Computed volume per atom and density of states near the Fermi level of crystals of space group P4/nmm that contain arsenic

Below are the volume per atom and density of states near the Fermi level of 13 crystals of space group P4/nmm that contain arsenic. These were computed, not measured. We used PBEsol as run in GPAW 26.7.0. The mean atomic mass in the table followed directly from each formula.

| crystal | volume per atom (Å³) | DOS within 0.2 eV of the Fermi level (states/eV per atom) | mean atomic mass (u) |
|---|---|---|---|
| NaHgAs | 23.62 | 0.13 | 99.50 |
| In2AsF | 21.72 | 0.31 | 80.89 |
| SrAg2As2 | 21.52 | 0.30 | 90.64 |
| ZrAuSiAs | 17.57 | 0.22 | 97.80 |
| YCuAsP | 17.21 | 0.17 | 64.59 |
| CuAuAs | 16.71 | 0.36 | 111.81 |
| LiZrSiAs | 16.33 | 0.20 | 50.29 |
| MgCuAs | 16.31 | 0.06 | 54.26 |
| NiPtAs | 14.05 | 0.73 | 109.56 |
| LiCoAs | 13.93 | 0.73 | 46.93 |
| Cu2As | 13.77 | 0.32 | 67.34 |
| VMnAs | 13.47 | 1.15 | 60.27 |
| Co2As | 11.84 | 1.27 | 64.26 |

NaHgAs had the largest volume per atom in the table, 23.62 Å³. Co2As had the smallest, 11.84 Å³. We saw a tendency in the table. Where the density of states near the Fermi level was higher, the volume per atom was mostly smaller. The tendency failed for In2AsF and MgCuAs. In2AsF had a higher density of states near the Fermi level (0.31 states/eV per atom against 0.06 states/eV per atom). But its volume per atom of 21.72 Å³ was larger than the 16.31 Å³ of MgCuAs.